### Calculated band gaps for crystals of space group R3m

We calculated the band gaps of 8 crystals of space group R3m with HSE03, using VASP. The results are listed below. Structure relaxation was done separately, with PBE, before these runs. Unlike the other columns, the mean atomic mass is fixed by the formula alone.

```
crystal      mean atomic mass (u)  band gap (eV)
Al3In2Bi5                     136          0.000
Al3In2Sb5                      92          0.952
Al3In2As5                      69          1.147
Ga3B2P5                        39          1.253
Mg2Zn3Te4Se                    83          1.312
Sn4SeS7                        65          1.553
Al3In2P5                       47          1.857
KNaNb2O6                       34          3.647
```

The mean atomic mass and the band gap tend to move in opposite directions: a higher mean atomic mass usually comes with a smaller band gap. The tendency does not hold for Sn4SeS7 and Ga3B2P5. Although Sn4SeS7 has a higher mean atomic mass (65 u against 39 u), its band gap of 1.553 eV is larger than the 1.253 eV of Ga3B2P5. For the 4 entries that contain indium, the mean band gap comes to 0.989 eV. The other entries average 1.941 eV. The band gap decreases at every step of the series Al3In2P5 1.857 eV, Al3In2As5 1.147 eV, Al3In2Sb5 0.952 eV, Al3In2Bi5 0.000 eV, where only one element changes down a group.